The table lists the mean nearest-neighbour distance, effective electron mass and effective hole mass of 13 sheets that contain sulfur, calculated with r2SCAN in VASP 6.6.1.

| crystal | mean nearest-neighbour distance (Å) | electron mass (mₑ) | hole mass (mₑ) |
|---|---|---|---|
| InSiS3 | 2.244 | 0.289 | 3.2 |
| ReMoS4 | 2.385 | 1.259 | 1.0 |
| WMoSe3S | 2.467 | 0.414 | 0.5 |
| W2MoTe2Se2S2 | 2.501 | 0.391 | 0.5 |
| W3MoSe6S2 | 2.471 | 0.378 | 0.5 |
| ZrS2 | 2.570 | 0.534 | 0.3 |
| Ga8TeSe5S2 | 2.422 | 0.232 | 0.3 |
| ZrHfS4 | 2.548 | 0.572 | 0.3 |
| Al4TeSeS2 | 2.378 | 0.441 | 0.3 |
| Al4Te2SeS | 2.505 | 0.448 | 0.2 |
| HfSeS | 2.583 | 0.688 | 0.2 |
| Hf4TeSe3S4 | 2.599 | 0.564 | 0.2 |
| Hf4Te3SeS4 | 2.635 | 0.681 | 0.2 |

The mean nearest-neighbour distance and the effective hole mass largely run in opposite directions: the larger the effective hole mass, the smaller the mean nearest-neighbour distance in most cases. Against this tendency, the mean nearest-neighbour distance of W2MoTe2Se2S2 (2.501 Å) is larger than that of Al4TeSeS2 (2.378 Å), even though the effective hole mass of W2MoTe2Se2S2 (0.5 mₑ) is larger than that of Al4TeSeS2 (0.3 mₑ). Likewise, a larger effective hole mass is obtained for W3MoSe6S2 than for Ga8TeSe5S2 (0.5 mₑ against 0.3 mₑ), while the mean nearest-neighbour distance of W3MoSe6S2, at 2.471 Å, is larger than the 2.422 Å computed for Ga8TeSe5S2. Of all entries, Hf4Te3SeS4 has the largest mean nearest-neighbour distance, at 2.635 Å, and InSiS3 the smallest, at 2.244 Å.